Crystals that contain zinc: calculated elastic constant C11 and volume per atom

For 12 crystals that contain zinc, the elastic constant C11 and volume per atom given below were computed with CP2K at the LDA level.

\begin{tabular}{lrr}
\hline
crystal & C11 (GPa) & volume per atom (Å³) \\
\hline
Zn2GeTe3 (P3m1) & 38 & 30.017 \\
Zn2CdHgTe4 (P3m1) & 74 & 30.442 \\
HgZnTe2 (P6\_3mc) & 74 & 30.513 \\
Zn2TeSe (I-42d) & 87 & 24.451 \\
ZnHgS2 (P3m1) & 98 & 21.532 \\
Zn2CdSe3 (P3m1) & 101 & 23.623 \\
ZnCdSeS (R3m) & 103 & 22.892 \\
ZnPbAsP (P3m1) & 107 & 23.742 \\
Zn2TeSe (P-4m2) & 108 & 24.511 \\
ZnGa2SiAs4 (I-42m) & 120 & 21.531 \\
ZrZn3 (Cu3Au type) & 162 & 15.543 \\
ZnSeO4 (I4\_1/a) & 170 & 11.353 \\
\hline
\end{tabular}

With some exceptions, the crystals with a higher elastic constant C11 show a smaller volume per atom. One departure from the trend concerns Zn2TeSe (P-4m2) and ZnHgS2: the elastic constant C11 of Zn2TeSe (P-4m2) is higher (108 GPa versus 98 GPa), yet its volume per atom (24.511 Å³) is larger than that of ZnHgS2 (21.532 Å³). The highest elastic constant C11 in the table, 170 GPa, belongs to ZnSeO4, and the lowest, 38 GPa, to Zn2GeTe3.